The minimum optical phonon frequency and mean nearest-neighbour distance shown here were obtained from PBEsol+D3(BJ) calculations in VASP for 7 crystals that contain tellurium. The mean atomic mass followed from the formula and was therefore not one of the calculated results.

| crystal | structure | min. optical phonon at Γ (cm⁻¹) | mean nearest-neighbour distance (Å) | mean atomic mass (u) |
|---|---|---|---|---|
| K2Te | antifluorite | 118.4 | 3.433 | 68.60 |
| MgCdHgTe3 | P3m1 | 20.0 | 2.766 | 120.02 |
| Hg2TeSe | R3m | 16.4 | 2.669 | 151.94 |
| Ca3TeC | Pm-3m | 90.9 | 2.642 | 51.97 |
| In3AgP2Te2 | P-4m2 | 22.0 | 2.599 | 96.18 |
| In3AuP2Te2 | P-4m2 | 11.5 | 2.590 | 107.32 |
| TeO3 | R-3c | 199.4 | 1.930 | 43.90 |

- Crystals with a higher mean atomic mass tended to have a lower minimum optical phonon frequency.
- The trend was broken by K2Te and Ca3TeC: although the mean atomic mass of K2Te (68.60 u) was higher than that of Ca3TeC (51.97 u), its minimum optical phonon frequency (118.4 cm⁻¹) was higher than that of Ca3TeC (90.9 cm⁻¹).
- TeO3 had the highest minimum optical phonon frequency of all the crystals, 199.4 cm⁻¹, whereas the minimum optical phonon frequency of In3AuP2Te2 was the lowest, 11.5 cm⁻¹.